We computed the mean nearest-neighbour distance and density of 6 crystals of space group I4_1/amd that contain oxygen at the PET-OMat-S+D3(BJ) level in UPET, and the table gathers the values. The mean atomic mass in the table is not a calculated quantity. It follows directly from the chemical formula.

```
crystal  mean nearest-neighbour distance (Å)  density (g/cm³)  mean atomic mass (u)
TiO2                                   1.939             3.85                    27
SiO2                                   1.768             3.84                    20
HfO2                                   2.058             8.34                    70
BiVO4                                  1.849             6.16                    54
LuPO4                                  1.664             6.58                    45
ZrO2                                   2.074             4.74                    41
```

Of all the entries, ZrO2 reaches the largest mean nearest-neighbour distance (2.074 Å), while LuPO4 has the smallest mean nearest-neighbour distance (1.664 Å). We find no clear relation between the mean nearest-neighbour distance and the mean atomic mass in this table. With a nearly equal mean nearest-neighbour distance (2.058 Å versus 2.074 Å), HfO2 and ZrO2 still have a markedly different mean atomic mass, 70 u versus 41 u. Down the group, the mean nearest-neighbour distance shows no steady trend: TiO2 1.939 Å, ZrO2 2.074 Å, HfO2 2.058 Å.